### Volume per atom, minimum direct gap and density in crystals of space group Fm-3m

The following table contains calculated volume per atom, minimum direct gap and density for 11 crystals of space group Fm-3m. The calculations used WC as implemented in SIESTA.

\begin{tabular}{lrrr}
\hline
crystal & volume per atom (Å³) & minimum direct gap (eV) & density (g/cm³) \\
\hline
Cs2PtCl6 & 28.878 & 1.82 & 4.304 \\
K2SnCl6 & 26.667 & 1.92 & 2.834 \\
Rb2PtCl6 & 26.613 & 1.67 & 4.012 \\
BaCaZr2O6 & 14.300 & 3.13 & 5.293 \\
BaCaHf2O6 & 13.968 & 3.53 & 7.494 \\
BaCaSn2O6 & 13.846 & 0.66 & 6.126 \\
Ba2ZrTiO6 & 13.593 & 2.29 & 6.227 \\
Ba2HfTiO6 & 13.465 & 2.39 & 7.362 \\
ScTaPb2O6 & 13.274 & 2.52 & 9.211 \\
SbF3 & 11.121 & 3.41 & 6.673 \\
InF3 & 9.942 & 1.28 & 7.174 \\
\hline
\end{tabular}

The table shows a tendency for the density and the volume per atom to vary in opposite directions. BaCaHf2O6 departs from this tendency: its density is higher than that of SbF3 (7.494 g/cm³ against 6.673 g/cm³), yet its volume per atom is larger (13.968 Å³ against 11.121 Å³). SbF3 has the smaller volume per atom, yet BaCaHf2O6 is denser. The reason is the heavier average atom of BaCaHf2O6, 63 u as against 45 u. Among the crystals, the 3 that contain chlorine average 27.386 Å³ in volume per atom, against 12.939 Å³ for the remainder.